This table covers band gap and formation energy for 13 crystals of two elements. The numbers come from calculations. They were run in GPAW 26.7.0 with PBEsol+D3. The atomic mass column needs no calculation. The formula fixes it.

```
crystal    structure  band gap (eV)  mean atomic mass (u)  formation energy (eV/atom)
TlO           I4/mmm          0.000                110.19                       -0.72
GaTe        P6_3/mmc          0.000                 98.66                       -0.32
AlSb       NiAs type          0.000                 74.37                        0.00
SiSe2           Pa-3          0.000                 62.01                       -0.10
SiSe2      CdI2 type          0.263                 62.01                       -0.38
TeO3            R-3c          1.497                 43.90                       -1.02
GaO           I4/mmm          1.462                 42.86                       -1.60
ZnO      zinc blende          0.604                 40.69                       -1.47
CuO         P4_2/mmc          0.000                 39.77                       -0.54
AlCl3           C2/m          4.942                 33.33                       -1.69
Al2O3           R-3c          6.025                 20.39                       -3.13
SO3             R-3c          1.871                 20.01                       -0.51
SiC3           P-4m2          1.119                 16.03                        0.42
```

A similar mean atomic mass does not mean a similar band gap. Al2O3 has 20.39 u and SO3 has 20.01 u. Yet their band gap values are 6.025 eV and 1.871 eV. A higher mean atomic mass mostly goes with a smaller band gap. The link is not strict. Not every pair fits. SiSe2 (CdI2 type) has the higher mean atomic mass, 62.01 u compared with 39.77 u for CuO. Its band gap, 0.263 eV, is larger than the 0.000 eV of CuO. The same kind of exception appears with AlCl3 and SiC3. AlCl3 has the higher mean atomic mass of the two. It has 33.33 u, and SiC3 has 16.03 u. The band gap of AlCl3 is nonetheless larger. AlCl3 has 4.942 eV, and SiC3 has 1.119 eV. Split the table into two groups. The 3 crystals that contain aluminium have a mean band gap of 3.656 eV. The rest average 0.682 eV. PBEsol+D3 tends to underestimate band gaps. Measured values are usually larger.